Calculated surface energy and work function of films with (100) faces

The following table gives the surface energy and work function of 17 films with (100) faces, as calculated with PBEsol in the unnamed plane-wave code.

| crystal | crystal structure | film | surface energy (J/m²) | work function (eV) |
|---|---|---|---|---|
| SnSb(100) | I-4m2 | 11.9 Å | 0.337 | 4.2 |
| YNi2B2C(100) | I4/mmm | 5.3 Å | 2.458 | 4.2 |
| LiSc(100) | P4/nmm | 4.8 Å | 0.862 | 3.0 |
| Ca4As2O(100) | I4/mmm | 6.7 Å | 1.042 | 3.2 |
| TaPd8(100) | I4/mmm | 4.1 Å | 2.137 | 4.8 |
| Ni2Cu5(100) | C2/m | 4.1 Å | 2.113 | 4.7 |
| Ba2CoAg2Se2O2(100) | I4/mmm | 4.0 Å | 0.745 | 2.7 |
| TaWMo(100) | I4mm | 6.4 Å | 3.886 | 4.3 |
| BaMgAgGe2(100) | I-4m2 | 6.8 Å | 0.964 | 3.6 |
| TiMo(100) | Cmmm | 4.7 Å | 2.700 | 3.6 |
| WGe2(100) | I4/mmm | 8.3 Å | 2.172 | 4.8 |
| Nb5V2(100) | C2/m | 9.3 Å | 2.451 | 4.0 |
| KNi2Se2(100) | I4/mmm | 3.9 Å | 0.397 | 4.4 |
| Sr2Cu3O5(100) | Cmmm | 3.9 Å | 1.048 | 4.4 |
| Hf2Si(100) | I4/mcm | 6.5 Å | 2.822 | 3.0 |
| WSiGe(100) | I4mm | 9.8 Å | 2.564 | 4.9 |
| Nb4CN2(100) | I-4m2 | 4.4 Å | 1.858 | 3.4 |

No clear relation between the surface energy and the work function was evident in this table.